The table below lists the minimum direct gap, electron affinity and ionisation energy of 9 films that contain lead, as calculated with HSE03 in VASP 6.6.1. The underlying structures are those obtained from an earlier relaxation with PBE.

\begin{tabular}{lrrrrr}
\hline
crystal & crystal structure & film & minimum direct gap (eV) & electron affinity (eV) & ionisation energy (eV) \\
\hline
Pb5TeS4(11-20) & R-3m & 4.3 Å & 2.085 & 3.055 & 5.135 \\
Pb2SeS(11-20) & R-3m & 8.6 Å & 1.772 & 3.337 & 5.079 \\
SnPbSeS(11-20) & R3m & 4.3 Å & 1.936 & 3.237 & 5.027 \\
SnPbSe2(11-20) & R-3m & 8.7 Å & 1.337 & 3.577 & 4.818 \\
Pb3TeSe2(100) & Immm & 6.4 Å & 1.571 & 3.207 & 4.777 \\
GePbSe2(110) & P4/mmm & 11.9 Å & 1.227 & 3.513 & 4.740 \\
SnPb2TeS2(11-20) & P3m1 & 6.5 Å & 0.927 & 3.813 & 4.569 \\
Pb3Te2S(10-10) & P-3m1 & 3.9 Å & 0.573 & 4.099 & 4.394 \\
Mg4SnPb(110) & – & 10 Å, Sn at the surface & 0.251 & 3.450 & 3.701 \\
\hline
\end{tabular}

A higher ionisation energy is usually accompanied by a larger minimum direct gap in this table. Not every crystal fits. Pb2SeS(11-20) has a higher ionisation energy than SnPbSeS(11-20) (5.079 eV against 5.027 eV), but a smaller minimum direct gap (1.772 eV against 1.936 eV).